**Lattice parameter c, lattice parameter b and band gap of crystals of space group Immm that contain nitrogen**

In the table, 8 crystals of space group Immm that contain nitrogen are given with their lattice parameter c, lattice parameter b and band gap, which were obtained from PBEsol calculations in CP2K. Unlike the other columns, the mean atomic mass follows directly from the formula.

```
crystal     c (Å)  mean atomic mass (u)   b (Å)  band gap (eV)
Lu2TaN3O  11.9993                 84.13  3.9425            0.2
La2TaN3O  12.8310                 73.83  4.0377            0.3
Y2TaN3O   12.2184                 59.54  3.9592            0.2
Nb3CN2     9.4397                 53.12  4.3961            0.0
Sc2TaN3O  11.4780                 46.98  3.9511            0.0
TaAl2N3O  10.6912                 41.85  4.1091            0.0
Sc2GaN3    9.2349                 33.61  4.4692            0.8
Sc3SN2    10.0262                 32.49  4.8187            0.0
```

When the crystals are compared by mean atomic mass, those with the higher values are mostly found to have a larger lattice parameter c too. An exception is found for Nb3CN2 and TaAl2N3O: the mean atomic mass of Nb3CN2 is higher (53.12 u against 41.85 u), yet its lattice parameter c is smaller (9.4397 Å against 10.6912 Å). The 5 crystals that contain oxygen have a mean lattice parameter c of 11.8436 Å, the others one of 9.5669 Å. The lattice parameter c of La2TaN3O, 12.8310 Å, is the largest value in the table. At the other end, 9.2349 Å is obtained for Sc2GaN3.